**Maximum shift of a host atom and outward shift of the neighbours of tin vacancies**

Using VASP at the r2SCAN level, we calculated the maximum shift of a host atom and outward shift of the neighbours of 12 tin vacancies. The values are listed below.

```
crystal       crystal structure                                                defect  max. shift of a host atom (Å)  mean outward shift of neighbours (Å)
MgSn2Pb3Se6                P3m1            Sn vacancy (site 1 of 2), cell of 35 atoms                          0.144                                 0.077
SnSb                  rock salt                          Sn vacancy, cell of 31 atoms                          0.032                                 0.032
Si5Ge3Sn2                    Cm           Sn vacancy (next to 4 Ge), cell of 29 atoms                          0.537                                −0.365
SiSnC2                    P-4m2                          Sn vacancy, cell of 31 atoms                          0.203                                 0.028
NaSnSb                   P6_3mc                          Sn vacancy, cell of 23 atoms                          0.460                                −0.289
ZrSnSe2S2                   P-4           Sn vacancy (next to 4 Se), cell of 23 atoms                          1.190                                −0.827
Zn2SnO4                  spinel                          Sn vacancy, cell of 27 atoms                          0.239                                 0.224
SnSeS                        C2   Sn vacancy (next to 2 S and 4 Se), cell of 23 atoms                          1.407                                −0.030
Si5Sn3                     P3m1  Sn vacancy (next to 1 Si and 3 Sn), cell of 31 atoms                          0.576                                −0.475
Si3Ge3Sn2                    Pm            Sn vacancy (site 1 of 2), cell of 31 atoms                          1.188                                −0.483
GaSnTe2                  P4/mmm                          Sn vacancy, cell of 31 atoms                          0.061                                −0.011
Ge2Sn4Te3Se3               P3m1            Sn vacancy (site 2 of 4), cell of 35 atoms                          0.299                                 0.125
```

If the crystals are compared in pairs, the one with the larger maximum shift of a host atom usually has the smaller outward shift of the neighbours. The trend does not hold everywhere. Compare the Sn vacancy in Ge2Sn4Te3Se3 and the Sn vacancy in GaSnTe2, with a maximum shift of a host atom of 0.299 Å and 0.061 Å respectively. Although the Sn vacancy in Ge2Sn4Te3Se3 has the larger maximum shift of a host atom, its outward shift of the neighbours of 0.125 Å is larger than the −0.011 Å found for the Sn vacancy in GaSnTe2. Of the crystals in the table, the Sn vacancy in Zn2SnO4 has the largest outward shift of the neighbours (0.224 Å) and the Sn vacancy in ZrSnSe2S2 the smallest outward shift of the neighbours (−0.827 Å).